### Computed volume per atom and minimum direct gap for a set of crystals of three elements

For 7 crystals of three elements, the volume per atom and minimum direct gap were calculated with HSE06+D3. The program used was VASP. The table below shows the results. The mean atomic mass follows from the chemical formula alone, so it is not a calculated result.

<table>
<tr><th>crystal</th><th>structure</th><th>volume per atom (Å³)</th><th>mean atomic mass (u)</th><th>minimum direct gap (eV)</th></tr>
<tr><td>Bi2Te2Se</td><td>R-3m</td><td>32.578</td><td>150.43</td><td>0.64</td></tr>
<tr><td>As2Te2Se</td><td>R-3m</td><td>25.962</td><td>96.80</td><td>0.86</td></tr>
<tr><td>AlIn2Se3</td><td>P1</td><td>28.412</td><td>82.26</td><td>1.83</td></tr>
<tr><td>Mo4Se7S</td><td>R3m</td><td>19.872</td><td>80.72</td><td>1.89</td></tr>
<tr><td>PdPt3S8</td><td>R-3m</td><td>19.679</td><td>79.01</td><td>1.38</td></tr>
<tr><td>Zr3SeS5</td><td>R3</td><td>23.709</td><td>56.99</td><td>2.13</td></tr>
<tr><td>H11C16N3</td><td>P-1</td><td>9.797</td><td>8.18</td><td>2.65</td></tr>
</table>

The table shows a tendency for the mean atomic mass to decrease as the minimum direct gap increases. Some crystals do not fit this tendency. AlIn2Se3 and PdPt3S8 do not follow this tendency. AlIn2Se3 has the larger minimum direct gap (1.83 eV against 1.38 eV), but its mean atomic mass is higher (82.26 u against 79.01 u).